**Computed volume per atom and Young's modulus for crystals that contain titanium**

Here are volume per atom and Young's modulus of 7 crystals that contain titanium. Every number comes from an MEAM calculation in LAMMPS.

```
crystal	structure	volume per atom (Å³)	Young's modulus (GPa)
TiAl2Ni3	P-3m1	12.209	141
Ti3Al2Ni3	Pm	13.836	164
Ti3Ni5	Amm2	12.828	154
TiV	R-3m	16.387	70
TiAl4Ni	Amm2	15.013	129
Ti5Co11	P4mm	11.961	182
TiN	rock salt	9.521	475
```

Of all entries, TiN has the highest Young's modulus, at 475 GPa. TiV has the lowest, at 70 GPa. There is an inverse tendency between Young's modulus and volume per atom. Where the Young's modulus is higher, the volume per atom is mostly smaller. The tendency breaks for Ti3Al2Ni3 and TiAl2Ni3. Although the Young's modulus of Ti3Al2Ni3 (164 GPa) is higher than that of TiAl2Ni3 (141 GPa), the volume per atom of Ti3Al2Ni3 (13.836 Å³) is larger than that of TiAl2Ni3 (12.209 Å³).